Calculated maximum zone-centre phonon frequency without LO shift, density and minimum optical phonon frequency for crystals of space group R-3m

This data set contains 11 crystals of space group R-3m. For each, UPET 0.3.1 with PET-OMAD-S+D3(BJ) provides the calculated maximum zone-centre phonon frequency without LO shift, density and minimum optical phonon frequency.

```
crystal    max. phonon at Γ, no LO shift (cm⁻¹)  density (g/cm³)  min. optical phonon at Γ (cm⁻¹)
LiScS2                                    377.4             2.94                              213
YSc6N7                                    666.7             4.80                               96
ScAl2GaN4                                 762.5             5.13                              136
Y3Sc2N5                                   614.1             5.58                              100
SiGe5N8                                   869.1             6.30                              154
Sc3In2N5                                  647.8             6.31                               98
As2Te2Se                                  213.0             6.67                               61
Sb2TeSe2                                  185.7             6.68                               61
Sb2Te2Se                                  175.8             6.85                               53
Bi2S3                                     273.3             7.09                               46
YInN2                                     565.2             7.38                              129
```

As a rule, though not without exceptions, the maximum zone-centre phonon frequency without LO shift is higher where the minimum optical phonon frequency is higher. The tendency does not hold for LiScS2 and YSc6N7. Although LiScS2 has a higher minimum optical phonon frequency (213 cm⁻¹, against 96 cm⁻¹ for YSc6N7), its maximum zone-centre phonon frequency without LO shift of 377.4 cm⁻¹ is lower than the 666.7 cm⁻¹ of YSc6N7. The table's highest maximum zone-centre phonon frequency without LO shift belongs to SiGe5N8 (869.1 cm⁻¹), its lowest to Sb2Te2Se (175.8 cm⁻¹).